**Computed surface energy and mean nearest-neighbour distance in films with (11-20) faces**

Here are the surface energy and mean nearest-neighbour distance I got for 10 films with (11-20) faces. All values were calculated in UPET with PET-OMat-S.

\begin{tabular}{lrrrr}
\hline
crystal & crystal structure & film & surface energy (J/m²) & mean nearest-neighbour distance (Å) \\
\hline
AlInSbAs(11-20) & R3m & 8.8 Å & 0.485 & 2.5705 \\
Al3Cu4(11-20) & R-3m & 4.0 Å & 1.271 & 2.4992 \\
FePd(11-20) & R-3m & 4.1 Å & 1.734 & 2.5326 \\
Al3Ga2Sb4P(11-20) & R3m & 8.5 Å & 0.468 & 2.5804 \\
AlAs(11-20) & NiAs type & 3.7 Å & 0.111 & 2.6012 \\
ScInN2(11-20) & R-3m & 9.9 Å & 1.861 & 2.1679 \\
Zr2Hf2CN3(11-20) & R3m & 8.1 Å & 2.511 & 2.1713 \\
LiYS2(11-20) & R-3m & 3.9 Å & 0.652 & 2.4083 \\
AlIn2P3(11-20) & P3m1 & 8.2 Å & 0.625 & 2.4515 \\
ZnSe(11-20) & wurtzite & 10.1 Å & 0.262 & 2.4390 \\
\hline
\end{tabular}

The mean nearest-neighbour distance and the surface energy tended to move in opposite directions: where the mean nearest-neighbour distance was larger, the surface energy was mostly lower. FePd(11-20) and ZnSe(11-20) did not fit this. The mean nearest-neighbour distance of FePd(11-20) was larger (2.5326 Å against 2.4390 Å), but its surface energy was higher, 1.734 J/m² against 0.262 J/m². Of all the crystals in the table, AlAs(11-20) came out with the largest mean nearest-neighbour distance, 2.6012 Å, while ScInN2(11-20) came out with the smallest mean nearest-neighbour distance, 2.1679 Å.